## Values of volume per atom, density and formation energy for a set of crystals that contain silicon

For 10 crystals that contain silicon, I calculated the volume per atom, density and formation energy with PBE in VASP, and the results are in the table below. The average atomic mass column needs no calculation beyond the formula itself.

```
crystal,structure,volume per atom (Å³),density (g/cm³),mean atomic mass (u),formation energy (eV/atom)
SiGe2SnPb8,I4/mmm,32.1,8.407,162,0.161
HfTa2SiC2,P3m1,13.7,11.991,99,-0.601
Nb4VSi,P4/mcc,16.9,7.363,75,-0.135
ZnIn6SiN8,P3m1,14.6,6.357,56,-0.048
SiGeTeS3,P2,27.6,3.256,54,-0.344
ZrSiSnS6,P3m1,20.3,3.918,48,-0.384
Co4NiSi10,C2/m,12.9,4.946,38,-0.466
Si7Ge,P-43m,20.8,2.688,34,0.010
Si15C,Amm2,19.0,2.373,27,0.087
ZrSi2O6,C2,16.4,2.746,27,-2.953
```

The highest density belongs to HfTa2SiC2 (11.991 g/cm³), while Si15C has the lowest (2.373 g/cm³). Where the mean atomic mass is higher, the density tends to be higher too. SiGeTeS3 and Co4NiSi10 go the other way. The mean atomic mass is 54 u for SiGeTeS3 and 38 u for Co4NiSi10, so higher for SiGeTeS3, but the density of SiGeTeS3 is lower, 3.256 g/cm³ against 4.946 g/cm³. SiGeTeS3 has the heavier atoms, yet it is less dense than Co4NiSi10. The reason is that its atoms take up more room, 27.6 Å³ per atom against 12.9 Å³, and density is mean atomic mass divided by volume per atom.

Keep in mind that PBE slightly overestimates volumes, so the densities here are likely slightly low.